Calculated outward shift of the neighbours and maximum shift of a host atom of palladium vacancies

Each row holds one of 9 palladium vacancies, together with its outward shift of the neighbours and maximum shift of a host atom. The values come from PBEsol calculations run in the unnamed plane-wave code.

\begin{tabular}{lrrrr}
\hline
crystal & crystal structure & defect & mean outward shift of neighbours (Å) & max. shift of a host atom (Å) \\
\hline
Cu2PdO4 & I4\_1/a & Pd vacancy, cell of 27 atoms & 0.214 & 0.3 \\
K2PdC2 & P-3m1 & Pd vacancy, cell of 29 atoms & 0.009 & 0.1 \\
Mg4Pd3 & R-3 & Pd vacancy, cell of 27 atoms & 0.002 & 0.2 \\
La3Pd4 & R-3 & Pd vacancy (site 1 of 3), cell of 27 atoms & -0.011 & 0.1 \\
Ni2Pd3PtSi3 & Amm2 & Pd vacancy (site 2 of 2), cell of 35 atoms & -0.017 & 0.2 \\
MnPd2 & Pnma & Pd vacancy (site 2 of 2), cell of 23 atoms & -0.035 & 0.1 \\
PdPt2 & I4/mmm & Pd vacancy, cell of 26 atoms & -0.050 & 0.1 \\
PdPtSiGe & Pmc2\_1 & Pd vacancy, cell of 31 atoms & -0.087 & 0.2 \\
Ta2PdSe5 & – & Pd vacancy, sheet, cell of 31 atoms & -0.269 & 0.4 \\
\hline
\end{tabular}

Of all entries, the Pd vacancy in Cu2PdO4 has the largest outward shift of the neighbours (0.214 Å) and the Pd vacancy in Ta2PdSe5 the smallest (−0.269 Å). Between outward shift of the neighbours and maximum shift of a host atom there is no evident trend across the listed crystals.